Calculated Fermi velocity, mean nearest-neighbour distance and density of states near the Fermi level for crystals of space group R-3m

The following table holds calculated values of the Fermi velocity, mean nearest-neighbour distance and density of states near the Fermi level for 7 crystals of space group R-3m. The calculations were done with r2SCAN+SOC in the unnamed code. The mean atomic mass is not a result of the calculations but follows directly from the formula.

<table>
<tr><th>crystal</th><th>mean Fermi velocity (×10⁵ m/s)</th><th>mean nearest-neighbour distance (Å)</th><th>mean atomic mass (u)</th><th>DOS within 0.2 eV of the Fermi level (states/eV per atom)</th></tr>
<tr><td>Ti2AlC</td><td>4.53</td><td>2.3018</td><td>34</td><td>0.33</td></tr>
<tr><td>ZrVC2</td><td>4.12</td><td>2.1805</td><td>42</td><td>0.44</td></tr>
<tr><td>ZrNbC2</td><td>6.57</td><td>2.2769</td><td>52</td><td>0.31</td></tr>
<tr><td>ZrTaC2</td><td>7.62</td><td>2.2665</td><td>74</td><td>0.27</td></tr>
<tr><td>CuSbSe2</td><td>5.36</td><td>2.7254</td><td>86</td><td>0.18</td></tr>
<tr><td>LaHfN2</td><td>7.16</td><td>2.3515</td><td>86</td><td>0.26</td></tr>
<tr><td>HfTaC2</td><td>7.78</td><td>2.2564</td><td>96</td><td>0.27</td></tr>
</table>

The density of states near the Fermi level and the mean nearest-neighbour distance broadly run in opposite directions: the crystals with a higher density of states near the Fermi level mostly have a smaller mean nearest-neighbour distance. An exception is seen with Ti2AlC and HfTaC2: Ti2AlC has the higher density of states near the Fermi level (0.33 states/eV per atom against 0.27 states/eV per atom), yet its mean nearest-neighbour distance (2.3018 Å) is larger than that of HfTaC2 (2.2564 Å). When one element is exchanged for heavier members of the same group, as in ZrVC2 2.1805 Å, ZrNbC2 2.2769 Å, ZrTaC2 2.2665 Å, the mean nearest-neighbour distance does not rise or fall throughout.